## Crystals of space group Ccce, lattice parameter b and lattice parameter c

For 8 crystals of space group Ccce, the table gives the lattice parameter b and lattice parameter c as calculated with MACE-MPA-0 in MACE 0.3.16.

```json
[
  {"crystal": "AuSb4", "b (Å)": 12.577, "c (Å)": 6.6099},
  {"crystal": "PdPb4", "b (Å)": 12.244, "c (Å)": 6.7696},
  {"crystal": "AuSn4", "b (Å)": 12.079, "c (Å)": 6.5251},
  {"crystal": "In4Pd", "b (Å)": 12.078, "c (Å)": 6.3731},
  {"crystal": "PdSn4", "b (Å)": 11.745, "c (Å)": 6.4232},
  {"crystal": "PtSn4", "b (Å)": 11.734, "c (Å)": 6.4296},
  {"crystal": "IrSn4", "b (Å)": 11.514, "c (Å)": 6.3781},
  {"crystal": "AuGe4", "b (Å)": 11.385, "c (Å)": 5.8082}
]
```

The lattice parameter c and the lattice parameter b tend to rise together. Compare PtSn4 with In4Pd: the lattice parameter c is 6.4296 Å and 6.3731 Å, so PtSn4 has the larger lattice parameter c. The lattice parameter b of PtSn4 (11.734 Å) is nevertheless smaller than that of In4Pd (12.078 Å). The largest lattice parameter c belongs to PdPb4 (6.7696 Å), the smallest lattice parameter c to AuGe4 (5.8082 Å).